Calculated gap between filled and empty levels and maximum shift of a host atom for point defects in crystals that contain silicon

We calculated the gap between filled and empty levels and maximum shift of a host atom of 7 point defects in crystals that contain silicon with PBEsol, using the unnamed code, and the results are collected in the table.

```
crystal        crystal structure                                                                    defect  gap between filled and empty levels (eV)  max. shift of a host atom (Å)
Ag2HgSiTe2Se2                 C2                                         Ag interstitial, cell of 33 atoms                                      0.00                            0.8
Si2Ge2SnC                   P3m1  H interstitial, −2% biaxial strain in the (0001) plane, cell of 55 atoms                                      0.00                            0.9
Si6Ge3Sn                    Imm2                                          O interstitial, cell of 31 atoms                                      0.07                            0.4
SiGe4SnN8                    I-4                                       Si-on-Ge antisite, cell of 28 atoms                                      1.70                            0.1
BaSi2                     P4_332                                              Ba vacancy, cell of 47 atoms                                      0.00                            0.1
SiGe5N8                       Pm                                 N vacancy (site 7 of 8), cell of 27 atoms                                      0.00                            0.2
SiGe2SnO8                     P1                                 O vacancy (site 7 of 8), cell of 35 atoms                                      3.00                            0.5
```

In this set, the gap between filled and empty levels does not follow the maximum shift of a host atom in any recognisable way.